For 9 crystals with the Heusler structure that contain ruthenium, the table gives the lattice parameter a and formation energy. The calculations used LDA as implemented in GPAW 26.7.0. Unlike the other columns, the mean atomic mass comes from the formula, not from the calculations.

```
crystal,mean atomic mass (u),a (Å),formation energy (eV/atom)
LuRu2Sn,124.0,6.3991,-0.39
TaNbRu2,119.0,6.2290,-0.19
TaGaRu2,113.2,6.0830,-0.56
Ga2IrRu,108.2,5.9617,-0.43
TiNbRu2,85.7,6.1384,-0.45
NbAlRu2,80.5,6.0805,-0.62
Ru2SiGe,75.7,5.8797,-0.46
Ti2RuMo,73.2,6.1106,-0.40
Al2NiRu,53.4,5.7956,-0.68
```

The formation energy ranges from -0.68 eV/atom for Al2NiRu to -0.19 eV/atom for TaNbRu2. Crystals with a higher formation energy mostly have a larger lattice parameter a as well. The tendency does not hold for Ga2IrRu and TaGaRu2. Although the formation energy of Ga2IrRu is higher (-0.43 eV/atom against -0.56 eV/atom), its lattice parameter a is smaller (5.9617 Å against 6.0830 Å). Ru2SiGe and NbAlRu2 are also an exception. Ru2SiGe has the higher formation energy (-0.46 eV/atom against -0.62 eV/atom), yet its lattice parameter a is smaller (5.8797 Å against 6.0805 Å).